For each of 14 boron-doped crystals that contain oxygen, the maximum atomic spin moment and gap between filled and empty levels were calculated using r2SCAN as implemented in VASP 6.6.1, and the results are collected in the following table.

```
crystal    crystal structure                     defect  max. spin moment of an atom (μB)  gap between filled and empty levels (eV)
MgZnSiO4                  Cm  B-doped, cell of 28 atoms                             0.340                                     0.000
ZnSiO3                   R-3  B-doped, cell of 40 atoms                             0.198                                     0.000
SiO2                  P3_221  B-doped, cell of 27 atoms                             0.273                                     0.111
Si3GeO8                   C2  B-doped, cell of 24 atoms                             0.249                                     0.336
GeO2                    Pbcn  B-doped, cell of 24 atoms                             0.509                                     0.597
CO2                   P3_121  B-doped, cell of 54 atoms                             0.123                                     0.000
CaZnC2O6                 R-3  B-doped, cell of 40 atoms                             0.218                                     0.165
SrSiO3                  C2/c  B-doped, cell of 30 atoms                             0.410                                     1.183
Mg2SiSnO6                 R3  B-doped, cell of 40 atoms                             0.223                                     0.000
Si2N2O                Cmc2_1  B-doped, cell of 30 atoms                             0.281                                     0.205
MgO2                    Pa-3  B-doped, cell of 48 atoms                             0.139                                     0.000
In2Ge2O7               Fd-3m  B-doped, cell of 44 atoms                             0.386                                     0.081
BaO2                  I4/mmm  B-doped, cell of 24 atoms                             0.182                                     0.018
ZrSiO4                I4_1/a  B-doped, cell of 60 atoms                             0.182                                     0.000
```

The gap between filled and empty levels and the maximum atomic spin moment are positively correlated in this set, in that a larger gap between filled and empty levels usually goes together with a larger maximum atomic spin moment. A comparison of B-doped CaZnC2O6 and B-doped MgZnSiO4 runs against this tendency. B-doped CaZnC2O6 has the larger gap between filled and empty levels of the two (0.165 eV against 0.000 eV), while its maximum atomic spin moment (0.218 μB) is smaller than that of B-doped MgZnSiO4 (0.340 μB). The maximum atomic spin moment ranges from 0.123 μB for B-doped CO2 to 0.509 μB for B-doped GeO2.